Calculations with SCAN in VASP provided the density, band gap and volume per atom for the 9 crystals of space group R-3 in the following table.

\begin{tabular}{lrrr}
\hline
crystal & density (g/cm³) & band gap (eV) & volume per atom (Å³) \\
\hline
LiNbO3 & 4.36 & 4.2 & 11.25 \\
VCuO3 & 5.49 & 0.7 & 9.83 \\
La2ScAlO6 & 6.16 & 5.0 & 12.02 \\
LiVO3 & 3.65 & 2.8 & 9.62 \\
CrIn6O12 & 6.84 & 1.0 & 11.92 \\
LaScB2O6 & 4.26 & 5.4 & 11.74 \\
LiSbO3 & 5.24 & 3.7 & 11.20 \\
Ba2LaIrO6 & 7.45 & 0.2 & 15.65 \\
VAuO3 & 8.16 & 0.6 & 12.05 \\
\hline
\end{tabular}

On the whole, the density runs against the band gap, with a larger band gap usually accompanied by a lower density. This does not hold for La2ScAlO6 and LiVO3. The band gap of La2ScAlO6 is larger (5.0 eV against 2.8 eV), while its density is higher (6.16 g/cm³ against 3.65 g/cm³). Averaged over the 3 crystals that contain vanadium, the band gap is 1.4 eV, compared with 3.2 eV for the rest. The band gap ranges from 0.2 eV for Ba2LaIrO6 to 5.4 eV for LaScB2O6.